# Surface energy and mean nearest-neighbour distance for a set of films that contain magnesium

Shown below are 10 films that contain magnesium with their surface energy and mean nearest-neighbour distance. All values were calculated with SevenNet-0 using SevenNet.

```
crystal	crystal structure	film	surface energy (J/m²)	mean nearest-neighbour distance (Å)
MgCO3(110)	Pnma	7.0 Å	0.636	1.4365
MgB2(11-20)	P6/mmm	9.1 Å	2.222	1.9468
MgCdSe2(11-20)	R-3m	7.9 Å	0.429	2.6203
Mg3CdO4(010)	C2/m	4.6 Å	1.868	2.1090
MgTi2O5(001)	Cmcm	10.1 Å	1.022	1.8537
MgZnTe2(11-20)	R3m	8.8 Å	0.254	2.6772
Mg3P2(11-20)	P-3m1	10.3 Å	0.810	2.5598
MgAl(10-10)	R-3m	7.0 Å	0.587	2.8487
Mg3Zn2O5(100)	C2/m	17.3 Å	2.219	2.0574
MgCd3Te2Se2(11-20)	P3m1	4.5 Å	0.170	2.6453
```

On the whole, the crystals whose mean nearest-neighbour distance is larger are those whose surface energy is lower. Mg3CdO4(010) and MgCO3(110) go against this tendency. The mean nearest-neighbour distance of Mg3CdO4(010) is larger (2.1090 Å against 1.4365 Å), while its surface energy is higher: 1.868 J/m² against 0.636 J/m². Of the crystals in the table, MgAl(10-10) has the largest mean nearest-neighbour distance at 2.8487 Å, and MgCO3(110) has the smallest, at 1.4365 Å.